The table below lists the volume per atom and density of 17 crystals of space group P2_1/m, calculated with PBE in the unnamed code. The mean atomic mass in the table is not a calculated result but follows directly from the chemical formula.

| crystal | volume per atom (Å³) | mean atomic mass (u) | density (g/cm³) |
|---|---|---|---|
| SbP | 26.4 | 76.4 | 4.8 |
| ZrNbTe3 | 26.4 | 113.4 | 7.1 |
| H | 3.1 | 1.0 | 0.5 |
| Ge2Sb2Se | 28.0 | 93.6 | 5.5 |
| BN | 7.6 | 12.4 | 2.7 |
| AlAu | 17.6 | 112.0 | 10.6 |
| ZrO3 | 13.1 | 34.8 | 4.4 |
| Mo2Se5 | 25.4 | 83.8 | 5.5 |
| Zn | 15.2 | 65.4 | 7.1 |
| AgCl | 22.1 | 71.7 | 5.4 |
| C | 11.3 | 12.0 | 1.8 |
| SnPbO2 | 20.3 | 89.5 | 7.3 |
| ZrPdTe3 | 26.5 | 116.1 | 7.3 |
| Si2Ge | 17.5 | 42.9 | 4.1 |
| Bi | 36.4 | 209.0 | 9.5 |
| Na | 37.8 | 23.0 | 1.0 |
| Ba | 63.8 | 137.3 | 3.6 |

- Among these crystals, Ba has the largest volume per atom, at 63.8 Å³, and H the smallest, at 3.1 Å³.
- In general, a higher mean atomic mass goes with a larger volume per atom, although the trend is not strict.
- AlAu and Na run against this tendency. AlAu has the higher mean atomic mass of the two (112.0 u and 23.0 u), while its volume per atom is smaller (17.6 Å³ and 37.8 Å³).

Measured volumes are usually slightly smaller than those from PBE, and measured densities correspondingly slightly higher.